**Mean nearest-neighbour distance and surface energy of films with (11-20) faces**

The table lists the mean nearest-neighbour distance and surface energy of 8 films with (11-20) faces, calculated with PET-MAD-S 1.6 in UPET 0.3.1.

| crystal | crystal structure | film | mean nearest-neighbour distance (Å) | surface energy (J/m²) |
|---|---|---|---|---|
| Zn2BeS3(11-20) | P3m1 | 3.7 Å | 2.1325 | 0.414 |
| Ti4PdSi(11-20) | P-6m2 | 6.7 Å | 2.5262 | 1.889 |
| GePbC(11-20) | P-3m1 | 7.7 Å | 2.0126 | 0.953 |
| SrHfB2C2(11-20) | P-3m1 | 4.4 Å | 1.9636 | 1.192 |
| MgCdS2(11-20) | R-3m | 3.8 Å | 2.4116 | 0.624 |
| SrPdP(11-20) | P6_3/mmc | 6.1 Å | 2.5912 | 1.097 |
| Al2AsP(11-20) | P3m1 | 9.8 Å | 2.3651 | 0.822 |
| LaHg2(11-20) | P6/mmm | 7.5 Å | 3.1295 | 0.792 |

The surface energy ranges from 0.414 J/m² for Zn2BeS3(11-20) to 1.889 J/m² for Ti4PdSi(11-20). The mean nearest-neighbour distance says little about the surface energy in this set of crystals.